## Computed elastic constant C12 and maximum zone-centre phonon frequency without LO shift for crystals of space group P4/mmm

Here we look at 13 crystals of space group P4/mmm. For each one, MACE-MPA-0 calculations in MACE gave the elastic constant C12 and maximum zone-centre phonon frequency without LO shift shown in the table.

\begin{tabular}{lrr}
\hline
crystal & C12 (GPa) & max. phonon at Γ, no LO shift (cm⁻¹) \\
\hline
YbLaTi2O6 & 112.7 & 618 \\
Hf5CrN6 & 210.4 & 582 \\
LuTiSO2 & 148.4 & 523 \\
ZrTiN2 & 206.7 & 510 \\
MgCu3O4 & 95.4 & 421 \\
NiMoSi2 & 246.8 & 286 \\
Ti2RuMo & 115.8 & 279 \\
MnCoNi6 & 152.8 & 256 \\
FeCo6Pt7 & 111.0 & 238 \\
MgGa6Pd & 46.5 & 233 \\
NbCo2Rh & 207.6 & 223 \\
Mn4Zn3Au & 106.0 & 211 \\
CoNi2PtMo4 & 241.3 & 209 \\
\hline
\end{tabular}

Compare the maximum zone-centre phonon frequency without LO shift and elastic constant C12 columns: no clear pattern links them. For Mn4Zn3Au the maximum zone-centre phonon frequency without LO shift is 211 cm⁻¹ and the elastic constant C12 106.0 GPa. For CoNi2PtMo4 these are 209 cm⁻¹ and 241.3 GPa: nearly the same maximum zone-centre phonon frequency without LO shift, clearly different elastic constant C12.